**The density and minimum direct gap of crystals that contain oxygen**

What follows is a table of 7 crystals that contain oxygen with their density and minimum direct gap, each value calculated with vdW-DF-C09 in SIESTA.

| crystal | structure | density (g/cm³) | minimum direct gap (eV) |
|---|---|---|---|
| ScAlBi2O6 | R3 | 7.36 | 1.707 |
| ZnIn2O4 | spinel | 6.59 | 1.210 |
| BaCu2O2 | I4_1/amd | 6.10 | 1.475 |
| SiGeO4 | Cmmm | 5.18 | 2.481 |
| Na2NbSbO6 | R-3 | 4.96 | 2.369 |
| YNbO4 | C2/m | 4.47 | 3.751 |
| Ti2GeO6 | C222 | 2.62 | 3.761 |

The minimum direct gap and the density broadly run against each other here, so that a larger minimum direct gap usually comes with a lower density. Not every pair fits, though. ScAlBi2O6 has a minimum direct gap of 1.707 eV and ZnIn2O4 one of 1.210 eV, so ScAlBi2O6 is the one with the larger minimum direct gap, and still its density of 7.36 g/cm³ is higher than the 6.59 g/cm³ of ZnIn2O4. No crystal in the table has a minimum direct gap above that of Ti2GeO6, which is 3.761 eV, or below that of ZnIn2O4, which is 1.210 eV.